Films that contain titanium: computed surface energy and mean nearest-neighbour distance

This entry collects surface energy and mean nearest-neighbour distance of 8 films that contain titanium, each obtained with PET-OMAD-S in UPET 0.3.1.

| crystal | crystal structure | film | surface energy (J/m²) | mean nearest-neighbour distance (Å) |
|---|---|---|---|---|
| Ti3Sn(001) | Cmcm | 9.5 Å | 1.65 | 2.7708 |
| TiAg(100) | P4/nmm | 7.2 Å | 1.83 | 2.7298 |
| TiVSi4(010) | Amm2 | 3.5 Å | 2.17 | 2.4387 |
| Ti2SiC(100) | P2_1/m | 9.3 Å | 1.46 | 2.1803 |
| Ti2PN(11-20) | R-3m | 6.4 Å | 1.87 | 2.1407 |
| ZrTiN2(11-20) | R-3m | 4.7 Å | 2.94 | 2.1024 |
| TiB2(11-20) | P6/mmm | 7.5 Å | 4.04 | 1.9162 |
| HfTiO4(100) | I-4m2 | 5.9 Å | 0.87 | 1.8833 |

The mean nearest-neighbour distance of Ti3Sn(001), 2.7708 Å, is the largest mean nearest-neighbour distance listed, while that of HfTiO4(100), 1.8833 Å, is the smallest mean nearest-neighbour distance. In this set, surface energies and mean nearest-neighbour distances vary without any clear connection.